Here are 7 crystals of space group I-4 that contain arsenic with their formation energy, lattice parameter c and band gap. These values come from HSE06 calculations run in VASP 6.6.1.

\begin{tabular}{lrrr}
\hline
crystal & formation energy (eV/atom) & c (Å) & band gap (eV) \\
\hline
MgHgSn2As4 & -0.2425 & 11.9690 & 0.4 \\
MgHgGe2As4 & -0.2003 & 11.2544 & 0.7 \\
BeCdGe2As4 & -0.1725 & 11.1968 & 1.0 \\
GaInCdSiAs4 & -0.3118 & 11.3331 & 1.1 \\
Be2SiGeAs4 & -0.2913 & 10.7246 & 1.3 \\
Be2SiSnAs4 & -0.2776 & 10.9471 & 1.3 \\
ZnCdSi2As4 & -0.2381 & 10.9635 & 1.7 \\
\hline
\end{tabular}

The band gap ranges from 0.4 eV for MgHgSn2As4 up to 1.7 eV for ZnCdSi2As4. On the whole, lattice parameter c and band gap move in opposite directions here. Where the lattice parameter c is larger, the band gap is usually smaller. ZnCdSi2As4 and Be2SiGeAs4 go against the trend. The lattice parameter c is larger for ZnCdSi2As4 (10.9635 Å versus 10.7246 Å), but the band gap of ZnCdSi2As4 (1.7 eV) is larger than that of Be2SiGeAs4 (1.3 eV). The 4 crystals that contain silicon have a mean band gap of 1.4 eV, and the rest have a mean of 0.7 eV.